**Calculated band gap and effective hole mass of crystals of space group I-4m2**

This page collects calculated band gap and effective hole mass for 6 crystals of space group I-4m2. The calculations were carried out in the unnamed plane-wave code at the r2SCAN level.

| crystal | band gap (eV) | hole mass (mₑ) |
|---|---|---|
| NbAlSiGeO8 | 3.79 | 2.3 |
| La3Ge2N3O4 | 0.93 | 1.1 |
| ScNbSiGeO8 | 3.51 | 3.1 |
| AlGaSbP | 0.71 | 0.2 |
| AlGa2As3 | 1.38 | 0.2 |
| Si4GeC5 | 1.72 | 0.5 |

Of all crystals in the table, AlGaSbP has the smallest band gap (0.71 eV) and NbAlSiGeO8 the largest (3.79 eV). Crystals with a larger effective hole mass tend to have a larger band gap as well.

An exception is found for La3Ge2N3O4 and AlGa2As3: the effective hole mass of La3Ge2N3O4 is larger (1.1 mₑ against 0.2 mₑ), yet its band gap is smaller (0.93 eV against 1.38 eV). The mean band gap is 3.01 eV for the 3 crystals that contain silicon and 1.01 eV for all others.